For 11 crystals that contain copper I calculated the transverse speed of sound, bulk modulus, elastic constant C13 and density of states near the Fermi level with PBEsol, running the calculations in SIESTA. The results are in the table that follows.

| crystal | structure | transverse speed of sound (km/s) | bulk modulus (GPa) | C13 (GPa) | DOS within 0.2 eV of the Fermi level (states/eV per atom) |
|---|---|---|---|---|---|
| CuO | wurtzite | 1.675 | 151.6 | 147.26 | 1.09 |
| CdCu5 | P6/mmm | 2.525 | 137.2 | 85.22 | 0.33 |
| TiAlCoCu | P4mm | 3.321 | 164.2 | 141.26 | 0.69 |
| CuAg | P4/mmm | 2.129 | 142.1 | 129.22 | 0.28 |
| SrCuO2 | P4/mmm | 3.581 | 123.7 | 47.34 | 0.18 |
| LiCuSi | P-62m | 3.021 | 86.4 | 47.71 | 0.31 |
| CaCuSi | P-62m | 3.329 | 77.5 | 55.34 | 0.48 |
| CuSnPF | P4/mmm | 2.608 | 80.8 | 38.13 | 0.13 |
| Al2Cu | I4/mcm | 3.116 | 107.5 | 61.78 | 0.33 |
| InCuSeS | P3m1 | 1.817 | 61.5 | 43.16 | 0.17 |
| Al2CuRu | P4/mmm | 3.638 | 168.3 | 123.34 | 0.30 |

The bulk modulus ranges from 61.5 GPa for InCuSeS to 168.3 GPa for Al2CuRu. As a tendency, the elastic constant C13 and the bulk modulus rise together in this table. The tendency does not hold for CuO and Al2CuRu. The elastic constant C13 of CuO is 147.26 GPa and that of Al2CuRu is 123.34 GPa, but the bulk modulus of CuO, 151.6 GPa, is lower than the 168.3 GPa of Al2CuRu. Of the crystals in the table, 3 contain aluminium. Their mean bulk modulus is 146.7 GPa, while the others average 107.6 GPa.